For 13 crystals with the half-Heusler structure I calculated the band gap, bulk modulus and elastic constant C11 with r2SCAN, using VASP, and the following table sets out the results.

```
crystal  band gap (eV)  bulk modulus (GPa)  C11 (GPa)
NbFeP             0.72               224.1        384
NbFeSb            0.75               179.8        342
HfNiSi            0.82               167.6        299
ZrCoAs            1.36               163.8        298
HfNiSn            0.48               139.1        266
ZrNiSn            0.59               131.8        256
TiNiSn            0.52               136.9        245
NiRuSi            0.00               207.6        223
ScNiBi            0.25                98.8        187
LuNiBi            0.19                93.8        186
InNiSb            0.00                95.4        155
YPdSb             0.30                95.9        154
ScAuSn            0.23               101.0        152
```

If we sort the table by bulk modulus, LuNiBi comes at one end with 93.8 GPa and NbFeP at the other with 224.1 GPa. Broadly, I see elastic constant C11 and bulk modulus rising and falling together here, in the sense that a higher elastic constant C11 tends to come with a higher bulk modulus. Not every pair fits. For ZrCoAs and NiRuSi the elastic constant C11 is 298 GPa and 223 GPa, the bulk modulus 163.8 GPa and 207.6 GPa, so ZrCoAs has the lower bulk modulus in spite of its higher elastic constant C11. Consider TiNiSn 136.9 GPa, ZrNiSn 131.8 GPa, HfNiSn 139.1 GPa. Each step replaces an element by the next one down the same group, but the bulk modulus does not follow a single direction.